Survey of crystals that contain chlorine with respect to effective electron mass and band gap

Listed below are 11 crystals that contain chlorine together with their effective electron mass and band gap. Each value is the result of a PBE calculation performed in ABINIT 10.8.3. All calculations were performed on structures that had been relaxed beforehand with PBEsol.

```
crystal     structure  electron mass (mₑ)  band gap (eV)
Na6BrClO2       Fm-3m                0.33            2.1
CsKPb2Cl6      P4/mmm                0.27            2.0
CuAgCl2         P-4m2                0.20            0.4
Na3ClO          Pm-3m                0.36            2.2
LuCuNCl          P3m1                0.46            1.6
Ca3PCl3         Pm-3m                0.44            1.7
CsInCl4      P4_2/nmc                0.61            3.8
Cs2LiGaCl6       R-3m                0.81            3.1
CsKInAgCl6      F-43m                0.27            0.9
CsPbBrCl2      Pmn2_1                0.79            3.1
Li5AgCl6        P-3m1                0.75            3.4
```

- In general, the effective electron mass is larger where the band gap is larger, with some exceptions.
- The tendency does not hold for Na6BrClO2 and LuCuNCl: with 2.1 eV the band gap of Na6BrClO2 is larger than the 1.6 eV of LuCuNCl, while the effective electron mass of Na6BrClO2, 0.33 mₑ, is smaller than that of LuCuNCl, 0.46 mₑ.
- The comparison of CsInCl4 with Cs2LiGaCl6 gives a further counterexample. Here CsInCl4 has the larger band gap (3.8 eV versus 3.1 eV), and its effective electron mass, at 0.61 mₑ, is nevertheless smaller than the value of 0.81 mₑ for Cs2LiGaCl6.
- Of the crystals in the table, Cs2LiGaCl6 has the largest effective electron mass at 0.81 mₑ, and CuAgCl2 the smallest at 0.20 mₑ.

It is known that PBE generally yields band gaps below the measured values.